Results for films with (100) faces: mean nearest-neighbour distance and surface energy

The table lists the mean nearest-neighbour distance and surface energy of 10 films with (100) faces, calculated with EAM in LAMMPS.

\begin{tabular}{lrrrr}
\hline
crystal & crystal structure & film & mean nearest-neighbour distance (Å) & surface energy (J/m²) \\
\hline
Ag2Pd(100) & C2/m & 6.9 Å & 2.7625 & 1.070 \\
TiAl(100) & P4/nmm & 5.6 Å & 2.7759 & 1.296 \\
Au(100) & I4/mmm & 5.1 Å & 2.6783 & 1.433 \\
Fe2Ni3(100) & C2/m & 10.6 Å & 2.4318 & 1.736 \\
NiCu2(100) & Immm & 3.7 Å & 2.4838 & 1.861 \\
Ni4Pt(100) & C2/m & 10.8 Å & 2.4669 & 2.279 \\
WMo4(100) & C2/m & 19.4 Å & 2.7052 & 2.450 \\
TiW2(100) & Fmmm & 6.3 Å & 2.7091 & 2.457 \\
TaWMo(100) & Fmm2 & 6.4 Å & 2.7299 & 2.618 \\
WMo2(100) & Fmmm & 4.7 Å & 2.7078 & 2.659 \\
\hline
\end{tabular}

From these values, no systematic dependence of the surface energy on the mean nearest-neighbour distance can be identified. At the upper end of the range of mean nearest-neighbour distance lies TiAl(100) with 2.7759 Å. At the lower end lies Fe2Ni3(100) with 2.4318 Å.